Computed values of minimum direct gaps for crystals of four elements

For 16 crystals of four elements, the table gives the minimum direct gaps as calculated with MS2 in VASP 6.6.1. Before these calculations, the structures were relaxed with PBEsol. The mean atomic mass requires no calculation of the crystal. It follows from the formula alone.

```
crystal,structure,minimum direct gap (eV),mean atomic mass (u)
Ca6TeCN2,P4/mmm,0.4,41
Zn5TeSe2S2,R3m,0.7,68
Sr3ScNbO7,I4mm,0.8,43
Sc2In2BN5,Cm,0.9,40
La2ZrFeS6,Fm-3m,1.1,62
MgAg2SiTe4,I-4,1.2,97
MgAg2SiSe4,I-4,1.6,73
Na2YTe2F,Cmmm,1.6,68
Ba2LaAg5S6,C2/m,1.6,82
Sr2TiPbO6,P4/mmm,2.0,53
Ba2NbBiO6,Pmm2,2.4,67
AlGa4BN6,P3m1,2.6,33
HfSnPb2O6,P4/mmm,2.6,81
BaCaTi2O6,R3m,2.6,37
BaTi2PbO6,Amm2,2.7,54
Li2TaNbO6,R3,3.7,38
```

The minimum direct gap ranges from 0.4 eV for Ca6TeCN2 to 3.7 eV for Li2TaNbO6. Between minimum direct gap and mean atomic mass, the values in the table reveal no clear connection.